Calculated elastic constant C44, Poisson's ratio, volume per atom and shear modulus for crystals of three elements

This table records the calculated elastic constant C44, Poisson's ratio, volume per atom and shear modulus for 8 crystals of three elements. All calculations were done with PBEsol in Quantum ESPRESSO.

```
crystal     structure  C44 (GPa)  Poisson's ratio  volume per atom (Å³)  shear modulus (GPa)
Ti2AsC           R-3m         92           0.3803                13.113                   45
Mg2TeS           P3m1         11           0.3622                27.480                   13
Y2MgS4         spinel         30           0.3428                24.064                   23
MgZnCu2       Heusler         81           0.3403                13.298                   38
HfGaAu   half-Heusler         73           0.3204                19.776                   56
ZnPbP2          P-4m2         44           0.2836                23.489                   33
NbAlIr2        P4/mmm        162           0.2788                14.454                  139
TiMoN2          P-6m2        222           0.2200                 9.648                  228
```

On the whole, the volume per atom was smaller where the elastic constant C44 was higher, although the tendency was not strict. NbAlIr2 did not follow this tendency. Its elastic constant C44 was higher than that of Ti2AsC (162 GPa against 92 GPa), yet its volume per atom was larger, at 14.454 Å³ against 13.113 Å³. In this set, the volume per atom was largest for Mg2TeS, with 27.480 Å³, and smallest for TiMoN2, with 9.648 Å³. We compared the 3 crystals that contain magnesium with the rest: their mean volume per atom was 21.614 Å³, compared with 16.096 Å³ for the others.